# Table of outward shift of the neighbours, defect formation energy and maximum shift of a host atom for selenium vacancies

Below are 12 selenium vacancies with their outward shift of the neighbours, defect formation energy and maximum shift of a host atom, each calculated with PBE using VASP.

```
crystal	crystal structure	defect	mean outward shift of neighbours (Å)	defect formation energy (eV)	max. shift of a host atom (Å)
LiPSe2	Cc	Se vacancy (2-fold site), +2.4% biaxial strain in the (100) plane, cell of 31 atoms	-0.607	1.0	1.38
KAg3Se2	C2/m	Se vacancy (site 2 of 2), cell of 35 atoms	-0.542	1.5	1.07
Cd5Se2S3	R3m	Se vacancy (site 2 of 2), cell of 29 atoms	-0.321	2.6	0.55
Zn5CdSe2S4	P3m1	Se vacancy (next to 4 Zn), cell of 35 atoms	-0.193	3.4	0.69
ZnHgSeS	R3m	Se vacancy, cell of 27 atoms	-0.177	1.8	2.16
Mg4TeSeS2	Cmmm	Se vacancy, cell of 31 atoms	-0.126	3.7	0.14
ZnCd2HgSe4	P3m1	Se vacancy (next to 1 Cd and 3 Hg), cell of 31 atoms	-0.099	1.4	1.13
ZnHgTeSe	Pmm2	Se vacancy, +0.5% biaxial strain in the (100) plane, cell of 31 atoms	-0.040	1.8	0.84
WSeS	–	Se vacancy, sheet, cell of 35 atoms	-0.038	2.1	0.15
Sc4Te3Se3	–	Se vacancy (6-fold site), sheet, cell of 19 atoms	0.046	3.9	0.07
PtTeSe	P3m1	Se vacancy, cell of 26 atoms	0.055	1.4	0.10
CdSe	rock salt	Se vacancy, cell of 31 atoms	0.118	0.2	0.12
```

The maximum shift of a host atom ranges from 0.07 Å for the Se vacancy in Sc4Te3Se3 to 2.16 Å for the Se vacancy in ZnHgSeS. A larger outward shift of the neighbours generally goes along with a smaller maximum shift of a host atom in this table, although the trend is not strict. Compared with the Se vacancy in Cd5Se2S3, the Se vacancy in ZnCd2HgSe4 has a larger outward shift of the neighbours (-0.099 Å against -0.321 Å) and still a maximum shift of a host atom that is larger (1.13 Å against 0.55 Å). The mean maximum shift of a host atom is 1.38 Å for the 3 crystals that contain mercury and 0.47 Å for all other entries.

The defects are neutral, and their energies refer to atoms exchanged with the pure elements.